Gap between filled and empty levels, defect formation energy and outward shift of the neighbours for selenium vacancies in crystals that contain selenium

The table lists the gap between filled and empty levels, defect formation energy and outward shift of the neighbours of 9 selenium vacancies in crystals that contain selenium, calculated with PBE+D3(BJ) in VASP 6.6.1.

\begin{tabular}{lrrrrr}
\hline
crystal & crystal structure & defect & gap between filled and empty levels (eV) & defect formation energy (eV) & mean outward shift of neighbours (Å) \\
\hline
GaInSe2 & P6\_3mc & Se vacancy (next to 3 In), cell of 31 atoms & 0.46 & 2.0 & -0.3 \\
BiSbSe2 & P3m1 & Se vacancy (site 4 of 6), cell of 35 atoms & 0.24 & 1.9 & -0.2 \\
SbSeI & Pnma & Se vacancy, cell of 23 atoms & 1.26 & 1.5 & -0.2 \\
AlSbSe3 & P3m1 & Se vacancy (next to 3 Sb), cell of 34 atoms & 0.37 & 1.5 & -0.2 \\
Mo2TeSe2S & P3m1 & Se vacancy (site 1 of 2), +1.6\% biaxial strain in the (0001) plane, cell of 23 atoms & 0.04 & 3.3 & -0.1 \\
Mo4Se3S5 & P3m1 & Se vacancy (site 2 of 3), cell of 35 atoms & 0.00 & 2.7 & 0.0 \\
SnSe2 & P6\_3mc & Se vacancy (site 1 of 2), −3\% biaxial strain in the (0001) plane, cell of 23 atoms & 0.00 & 1.3 & 0.0 \\
ScSbTe2Se & R3m & Se vacancy, cell of 34 atoms & 0.09 & 4.1 & 0.1 \\
ZrHfSe4 & P-3m1 & Se vacancy (site 1 of 4), cell of 35 atoms & 0.00 & 3.1 & 0.3 \\
\hline
\end{tabular}

The mean gap between filled and empty levels is 0.49 eV for the 4 crystals that contain antimony and 0.10 eV for all others. The outward shift of the neighbours and the gap between filled and empty levels tend to move in opposite directions: where the outward shift of the neighbours is larger, the gap between filled and empty levels is usually smaller. The tendency does not hold for the Se vacancy in ScSbTe2Se and the Se vacancy in Mo4Se3S5. With an outward shift of the neighbours of 0.1 Å against 0.0 Å, the Se vacancy in ScSbTe2Se still has a gap between filled and empty levels of 0.09 eV, which is larger than the 0.00 eV of the Se vacancy in Mo4Se3S5. Only neutral defects are considered. Their energies assume atoms are exchanged with the pure elements.